Point defects in crystals that contain sulfur: maximum gap near the Fermi level, change in volume per atom and distance to the site's neighbours

We calculated the maximum gap near the Fermi level, change in volume per atom and distance to the site's neighbours of 12 point defects in crystals that contain sulfur with LDA in SIESTA 5.4.2, and the table summarizes the results.

| crystal | crystal structure | defect | max. gap near the Fermi level (eV) | change in volume (%) | mean distance to neighbours (Å) |
|---|---|---|---|---|---|
| YBi2SbS6 | Cm | 8.33% Br | 0.7 | 2.8 | 3.0573 |
| Cd2SeS | P3m1 | 6.25% Ga | 0.6 | 0.1 | 2.4570 |
| ZrHf3S8 | C2/m | 12.5% Br | 0.3 | 1.2 | 2.7188 |
| W4Se5S3 | Pm | 25% Ta | 0.4 | 1.1 | 2.4918 |
| WS2 | P6_3/mmc | V-doped, +2.4% biaxial strain in the (0001) plane, cell of 24 atoms | 0.2 | -1.1 | 2.3639 |
| CdS | zinc blende | Se-doped, cell of 32 atoms | 1.1 | 0.8 | 2.5836 |
| In2S3 | R-3c | 12.5% Cd | 0.5 | -0.1 | 2.6456 |
| NbCu3S4 | P-43m | 12.5% P | 1.4 | 0.1 | 2.3238 |
| Zn3TeSeS | P3m1 | Sb-doped, cell of 24 atoms | 0.5 | 1.7 | 2.5314 |
| CdZnS2 | P3m1 | 25% I | 0.9 | 15.2 | 2.8815 |
| CdHgS2 | Cm | 8.33% Cl | 0.2 | 2.3 | 2.7417 |
| ZnS | P6_3mc | 6.25% P | 2.1 | 0.1 | 2.2816 |

The distance to the site's neighbours is largest for YBi2SbS6 with 8.33% Br (3.0573 Å) and smallest for ZnS with 6.25% P (2.2816 Å). The change in volume per atom and the distance to the site's neighbours tend to go together in this table: a larger change in volume per atom usually comes with a larger distance to the site's neighbours.

The trend does not hold for W4Se5S3 with 25% Ta and In2S3 with 12.5% Cd. The change in volume per atom is 1.1 % for W4Se5S3 with 25% Ta and -0.1 % for In2S3 with 12.5% Cd, while the distance to the site's neighbours is 2.4918 Å and 2.6456 Å respectively, so the distance to the site's neighbours of W4Se5S3 with 25% Ta is smaller. Likewise, ZnS with 6.25% P has a larger change in volume per atom than V-doped WS2 (0.1 % and -1.1 %), but its distance to the site's neighbours is smaller than that of V-doped WS2: 2.2816 Å for ZnS with 6.25% P compared with 2.3639 Å for V-doped WS2.